We calculated the volume per atom and density of 8 crystals of space group F-43m with PBE, using VASP. The results are listed below. The mean atomic mass is not a calculated result. It follows directly from the formula.

```
crystal,mean atomic mass (u),volume per atom (Å³),density (g/cm³)
In4PtSe,122,25.5,7.96
Si2Sn,58,21.9,4.41
Y5Ti,82,30.9,4.40
LaY4F,86,34.6,4.11
Al5Cl,28,19.5,2.41
Mg2O5,18,13.2,2.31
B5C2,11,8.7,2.14
LiAl7,24,22.4,1.81
```

Crystals with a larger volume per atom mostly have a higher mean atomic mass as well. Y5Ti and In4PtSe run counter to this tendency. The volume per atom of Y5Ti (30.9 Å³) exceeds that of In4PtSe (25.5 Å³), whereas the mean atomic mass of Y5Ti (82 u) is lower than that of In4PtSe (122 u). Of all entries, LaY4F has the largest volume per atom (34.6 Å³) and B5C2 the smallest volume per atom (8.7 Å³).